This table gives distance to the site's neighbours and change in volume per atom for 21 point defects in crystals that contain antimony, all values calculated with PBEsol in the unnamed plane-wave code.

| crystal | crystal structure | defect | mean distance to neighbours (Å) | change in volume (%) |
|---|---|---|---|---|
| Tl2BiSbTe4 | P-1 | Cd-doped, cell of 32 atoms | 3.1585 | −1.825 |
| NiSb | NiAs type | Ge-doped, cell of 32 atoms | 2.5177 | −1.226 |
| Al3In4Sb7 | Cm | Ge-doped, cell of 42 atoms | 2.6035 | −0.963 |
| Na3SbSe4 | I-43m | P-doped, cell of 32 atoms | 2.4306 | −0.954 |
| ScPdSb | half-Heusler | Ti-doped, cell of 24 atoms | 2.6644 | −0.892 |
| Hf3W3Sb2 | R32 | 12.5% Ge | 2.8862 | −0.796 |
| YPtSb | half-Heusler | Co-doped, cell of 48 atoms | 2.7368 | −0.662 |
| In2AuSb3 | Imm2 | Cd-doped, cell of 30 atoms | 2.8001 | −0.506 |
| La3SbO3 | C2/m | Ge-doped, cell of 28 atoms | 3.7520 | −0.419 |
| Ga6In2Sb3As5 | P3m1 | Sn-doped, cell of 48 atoms | 2.6849 | −0.267 |
| AlGa5SbAs5 | P3m1 | 20% Ge | 2.4745 | −0.108 |
| Al2Ga4Sb5As | P3m1 | Sn-doped, cell of 48 atoms | 2.6195 | −0.011 |
| ZnSb | Pbca | Te-doped, cell of 32 atoms | 2.8252 | 0.444 |
| SbAs5Te7Se2 | P3m1 | Cl-doped, cell of 45 atoms | 2.8987 | 0.450 |
| Cd2Sn2Sb3P | C2 | Pb-doped, cell of 32 atoms | 2.8320 | 0.580 |
| HfTiCo2Sb2 | R3m | 25% Sc | 2.6194 | 1.287 |
| Al2In3SbAs4 | Cm | Pb-doped, cell of 30 atoms | 2.7664 | 1.701 |
| FeSbO4 | Cmmm | F-doped, cell of 24 atoms | 2.1730 | 1.701 |
| Al2SbAs | R3m | Sn-doped, cell of 32 atoms | 2.7366 | 1.739 |
| Ga7SbAs3P3 | Imm2 | Sn-doped, cell of 28 atoms | 2.5787 | 1.751 |
| GaSb | zinc blende | 12.5% Ta | 2.6854 | 2.002 |

Here distance to the site's neighbours gives no clear indication of change in volume per atom. The distance to the site's neighbours of Co-doped YPtSb (2.7368 Å) is close to that of GaSb with 12.5% Ta (2.6854 Å), while the change in volume per atom is −0.662 % and 2.002 % respectively.